Computed ionisation energy and minimum direct gap for films that contain bromine

The table lists the calculated ionisation energy and minimum direct gap of 14 films that contain bromine. All values were obtained with HSE06 in VASP 6.6.1. The structures used here were obtained from a previous relaxation with PBEsol.

| crystal | crystal structure | film | ionisation energy (eV) | minimum direct gap (eV) |
|---|---|---|---|---|
| LiBr(10-10) | wurtzite | 14.3 Å | 7.947 | 6.125 |
| RbAg2Br3(001) | – | 10 Å, Ag at the surface | 7.526 | 2.843 |
| Cs2PtBr6(110) | – | 8 Å, Br at the surface | 7.234 | 2.758 |
| CsPbBr3(010) | Pnma | 4.5 Å | 6.986 | 4.697 |
| NaBr(110) | rock salt | 10.5 Å | 6.759 | 4.806 |
| LiCuBrCl(11-20) | P3m1 | 7.8 Å | 6.509 | 4.117 |
| Cs2RbBr3(001) | – | 10 Å, Cs at the surface | 6.254 | 5.287 |
| Tl2BrCl(11-20) | R-3m | 9.1 Å | 6.004 | 3.754 |
| Cs2Ga2Br3Cl3(110) | Fmm2 | 15.0 Å | 5.897 | 1.831 |
| LiAg2Br3(100) | Cmmm | 8.4 Å | 5.868 | 3.262 |
| SiGe2Br(001) | – | 10 Å, H-capped, Br at the surface | 5.840 | 1.442 |
| Sn2SbBr(11-20) | P-6m2 | 4.3 Å | 4.798 | 0.746 |
| KSn2AsBr2(11-20) | P-6m2 | 6.3 Å | 4.662 | 0.695 |
| SrCaPBr(110) | P4/mmm | 6.1 Å | 3.926 | 1.731 |

The minimum direct gaps and ionisation energies in the table are broadly correlated: crystals with a larger minimum direct gap mostly show a higher ionisation energy. Counter to this tendency, the ionisation energy of Cs2RbBr3(001) (6.254 eV) is lower than that of RbAg2Br3(001) (7.526 eV), even though the minimum direct gap of Cs2RbBr3(001) is larger (5.287 eV vs 2.843 eV). An additional case in which the trend is not obeyed is given by LiCuBrCl(11-20) and Cs2PtBr6(110). Of the two, the larger minimum direct gap is found for LiCuBrCl(11-20), at 4.117 eV versus 2.758 eV, while the ionisation energy of LiCuBrCl(11-20) is lower, at 6.509 eV versus 7.234 eV. The 3 crystals that contain lithium have a mean minimum direct gap of 4.501 eV, whereas the mean for the remaining crystals is 2.781 eV. The minimum direct gap ranges from 0.695 eV for KSn2AsBr2(11-20) to 6.125 eV for LiBr(10-10).